What follows is a table of 13 point defects in crystals that contain oxygen together with their maximum atomic spin moment and substitution energy. The values are not measured but calculated, using LDA as implemented in the unnamed plane-wave code.

```
crystal     crystal structure                                                             defect  max. spin moment of an atom (μB)  substitution energy (eV)
FeCoO4                      –                                   V-doped, sheet, cell of 36 atoms                               1.7                      −3.6
Na3ClO                  Pm-3m                                         Te-doped, cell of 40 atoms                               0.2                       3.2
ZrTiO4                  I-4m2  Sc-doped, −1% biaxial strain in the (001) plane, cell of 30 atoms                               0.2                       1.5
LaYAl2O6                  R32                                         Pb-doped, cell of 40 atoms                               0.1                       9.3
CoO                      R-3m                                         Fe-doped, cell of 28 atoms                               3.1                      −0.7
ScAlGaInO6                 R3                                         Pb-doped, cell of 40 atoms                               0.1                       7.6
Ti2NbVO8                   Cm                                         Pb-doped, cell of 36 atoms                               1.1                       5.8
ZrSiGe2O8                C2/m                                         Bi-doped, cell of 48 atoms                               0.1                       8.5
Al3GaO6                    R3                                         Ge-doped, cell of 40 atoms                               0.2                       3.0
AlGaBi2O6                  R3                                         Sn-doped, cell of 40 atoms                               0.2                       0.6
Sr3CdIrO6                R-3c                                         Ga-doped, cell of 44 atoms                               0.5                      −2.5
Hf3Ti3N4O6               Amm2                                          P-doped, cell of 48 atoms                               0.2                       6.6
KCoO2                  P4/nmm                                         Pb-doped, cell of 32 atoms                               2.2                       0.9
```

Among these crystals the substitution energy is highest for Pb-doped LaYAl2O6, at 9.3 eV, and lowest for V-doped FeCoO4, at −3.6 eV. The substitution energy broadly moves against the maximum atomic spin moment, so that crystals whose maximum atomic spin moment is larger tend to have a substitution energy that is lower. A departure from this tendency is seen for Pb-doped Ti2NbVO8 and Sn-doped AlGaBi2O6. Of the two, Pb-doped Ti2NbVO8 has the larger maximum atomic spin moment, 1.1 μB compared with 0.2 μB, whereas its substitution energy, 5.8 eV, is higher than the 0.6 eV of Sn-doped AlGaBi2O6. Among the 3 crystals that contain cobalt, the substitution energy is −1.1 eV on average, while the remaining crystals give a mean of 4.4 eV. The defect energies assume neutral defects and atoms exchanged with the pure elements.